Calculated minimum direct gaps of crystals of two elements

For 12 crystals of two elements, the minimum direct gaps were calculated with LDA using FLEUR MaX-R8.1, and the results are given below. The crystal structures used here had been relaxed beforehand with PBEsol. No calculation is required for the mean atomic mass, which is fixed by the formula.

| crystal | structure | mean atomic mass (u) | minimum direct gap (eV) |
|---|---|---|---|
| MgH2 | rutile | 8.8 | 4.3 |
| In2O3 | R-3c | 55.5 | 1.1 |
| YbH2 | Pnma | 58.4 | 0.3 |
| CdS2 | Pa-3 | 58.8 | 1.3 |
| InCl | Cmcm | 75.1 | 1.1 |
| BiCl3 | ReO3 type | 78.8 | 1.0 |
| PbCl2 | rutile | 92.7 | 2.9 |
| PbCl2 | Pnma | 92.7 | 3.7 |
| ZnTe | P6_3mc | 96.5 | 1.1 |
| InSe | Pnnm | 96.9 | 1.0 |
| TlBr | CsCl type | 142.1 | 1.5 |
| Cs2Pt | P6_3/mmc | 153.6 | 1.9 |

In this table, the mean atomic mass does not follow the minimum direct gap in any clear way.